**Point defects in crystals that contain germanium and their calculated change in volume per atom and distance to the site's neighbours**

The table lists the change in volume per atom and distance to the site's neighbours of 17 point defects in crystals that contain germanium. All values were calculated with PBEsol in GPAW.

| crystal | crystal structure | defect | change in volume (%) | mean distance to neighbours (Å) |
|---|---|---|---|---|
| GeSn | Pmma | 6.25% In | -0.2 | 2.686 |
| SiGe3 | P3m1 | Mn-doped, cell of 32 atoms | 0.2 | 2.404 |
| W4Si5Ge3 | Amm2 | 5% Al | 0.3 | 2.663 |
| CdCu2GeSe4 | I-42m | 25% As | -0.7 | 2.421 |
| Si3GeC4 | P3m1 | As-doped, cell of 32 atoms | 4.7 | 2.242 |
| GeS | Pnma | Sb-doped, cell of 32 atoms | 1.8 | 2.723 |
| SiGe11 | P3m1 | 3.03% Ga | 0.0 | 2.438 |
| SiGe4 | C2/m | 25% As | 2.1 | 2.510 |
| Fe3Ge | Cu3Au type | 12.5% Si | -0.6 | 2.518 |
| CdCu2GeS4 | Pmn2_1 | 12.5% Br | 5.2 | 2.688 |
| Hf3Ge2 | P4/mbm | As-doped, cell of 30 atoms | -0.1 | 2.767 |
| Zr4Ge3Sn | P3m1 | 8.33% Sb, +2.4% biaxial strain in the (0001) plane | 0.7 | 2.842 |
| Ge7SnC4 | P3m1 | 8.33% P | 3.6 | 2.482 |
| WSiGe | I4mm | Zn-doped, cell of 27 atoms | 0.4 | 2.680 |
| Si6Ge5Sn | P3m1 | 16.7% Al | 1.8 | 2.499 |
| SiGe | P-6m2 | Sb-doped, cell of 36 atoms | 1.8 | 2.608 |
| GeO2 | Pbcn | 25% Ag | 6.4 | 2.050 |

No crystal in the table has a distance to the site's neighbours above that of Zr4Ge3Sn with 8.33% Sb, which is 2.842 Å. None has a distance to the site's neighbours below that of GeO2 with 25% Ag, which is 2.050 Å. No clear link between the distance to the site's neighbours and the change in volume per atom appears in this table. In distance to the site's neighbours, W4Si5Ge3 with 5% Al and CdCu2GeS4 with 12.5% Br hardly differ (2.663 Å and 2.688 Å). In change in volume per atom they differ clearly (0.3 % and 5.2 %).